### Point defects in crystals that contain oxygen compared by maximum atomic spin moment, defect formation energy and outward shift of the neighbours

Here are 9 point defects in crystals that contain oxygen with their maximum atomic spin moment, defect formation energy and outward shift of the neighbours. Every value comes from a PBEsol calculation in VASP.

```
crystal    crystal structure                                      defect  max. spin moment of an atom (μB)  defect formation energy (eV)  mean outward shift of neighbours (Å)
HfO2                I4_1/amd                Hf vacancy, cell of 29 atoms                             0.516                        18.433                                   0.2
NaAuO2                  Cmcm                Au vacancy, cell of 31 atoms                             0.323                         2.999                                   0.2
Li2TiO3                 Immm                Ti vacancy, cell of 29 atoms                             0.425                        14.729                                   0.2
KH2Br3O                   Pc                 K vacancy, cell of 27 atoms                             0.126                         4.678                                   0.1
Li2TaSbO6                 R3  Li vacancy (site 1 of 2), cell of 39 atoms                             0.060                         5.219                                   0.1
MgCr2O4             I4_1/amd                 O vacancy, cell of 27 atoms                             2.786                         5.138                                  −0.1
K3NdP2O8              P2_1/m   O vacancy (site 6 of 6), cell of 27 atoms                             2.844                         4.596                                  −0.1
Ba2H3NO6               P-62m                Ba vacancy, cell of 23 atoms                             0.229                         9.650                                  −0.2
K2MoO4                spinel                Mo vacancy, cell of 27 atoms                             1.213                        16.790                                  −0.5
```

The highest defect formation energy belongs to the Hf vacancy in HfO2, at 18.433 eV, and the lowest defect formation energy to the Au vacancy in NaAuO2, at 2.999 eV. There is no clear pattern between defect formation energy and outward shift of the neighbours across these crystals.